## Computed density and volume per atom of crystals that contain arsenic

The table lists the density and volume per atom of 8 crystals that contain arsenic, calculated with LDA in SIESTA 5.4.2. Unlike the other columns, the mean atomic mass derives from the formula rather than from the calculations.

<table>
<tr><th>crystal</th><th>structure</th><th>mean atomic mass (u)</th><th>density (g/cm³)</th><th>volume per atom (Å³)</th></tr>
<tr><td>GaInAsN</td><td>Pm</td><td>68</td><td>6.09</td><td>18.633</td></tr>
<tr><td>In2AsN</td><td>P-4m2</td><td>80</td><td>6.32</td><td>20.933</td></tr>
<tr><td>ZnGeAsP</td><td>P-4</td><td>61</td><td>4.83</td><td>20.944</td></tr>
<tr><td>AlIn4As3N2</td><td>Cm</td><td>74</td><td>5.78</td><td>21.220</td></tr>
<tr><td>Ga4SbAs3</td><td>P-43m</td><td>78</td><td>5.46</td><td>23.785</td></tr>
<tr><td>GaInAsP</td><td>Pm</td><td>73</td><td>5.06</td><td>23.822</td></tr>
<tr><td>NaSnAs</td><td>P6_3mc</td><td>72</td><td>4.60</td><td>26.069</td></tr>
<tr><td>Sn2AsI</td><td>R-3m</td><td>110</td><td>6.22</td><td>29.308</td></tr>
</table>

Among the crystals listed, In2AsN has the highest density, at 6.32 g/cm³, and NaSnAs the lowest density, at 4.60 g/cm³. A higher mean atomic mass tends to go with a higher density, although not in every case. Ga4SbAs3 has a higher mean atomic mass than GaInAsN (78 u against 68 u), yet its density is lower, at 5.46 g/cm³ against 6.09 g/cm³. The lower density of Ga4SbAs3 compared with GaInAsN follows entirely from its larger volume per atom, 23.785 Å³ against 18.633 Å³, which outweighs its heavier atoms. A mean density of 6.06 g/cm³ applies to the 3 crystals that contain nitrogen, while the rest average 5.23 g/cm³.